For 14 crystals of two elements, the effective hole mass, minimum direct gap and maximum zone-centre phonon frequency without LO shift were calculated with HSE06 using VASP, and the results are collected in the table below. The mean atomic mass is determined by the formula and does not depend on the calculations.

```
crystal    structure  mean atomic mass (u)  hole mass (mₑ)  minimum direct gap (eV)  max. phonon at Γ, no LO shift (cm⁻¹)
SiO2           I-42d                    20            2.51                     7.59                                  1164
CaF2        fluorite                    26            1.98                     9.58                                   319
SnO2          rutile                    50            1.39                     2.94                                   775
BeO         P4_2/mnm                    13            1.12                     9.25                                  1000
Al2O3           R-3c                    20            1.04                     8.15                                   763
ZnO         wurtzite                    41            0.72                     2.47                                   550
GaN         wurtzite                    42            0.46                     3.25                                   705
BP          wurtzite                    21            0.34                     3.64                                   839
ZnTe        wurtzite                    96            0.29                     2.19                                   177
CdSe        wurtzite                    96            0.28                     1.57                                   184
CdTe        wurtzite                   120            0.27                     1.54                                   142
CdSe     zinc blende                    96            0.26                     1.50                                   163
ZnTe          P6_422                    96            0.21                     1.29                                   193
InP      zinc blende                    73            0.18                     1.40                                   299
```

SiO2 has the highest maximum zone-centre phonon frequency without LO shift in the table, at 1164 cm⁻¹, whereas the lowest maximum zone-centre phonon frequency without LO shift belongs to CdTe, at 142 cm⁻¹. As the maximum zone-centre phonon frequency without LO shift becomes higher, the mean atomic mass mostly becomes lower, with some exceptions. Compare SnO2 with CaF2: SnO2 has the higher maximum zone-centre phonon frequency without LO shift (775 cm⁻¹ against 319 cm⁻¹) but the higher mean atomic mass (50 u against 26 u).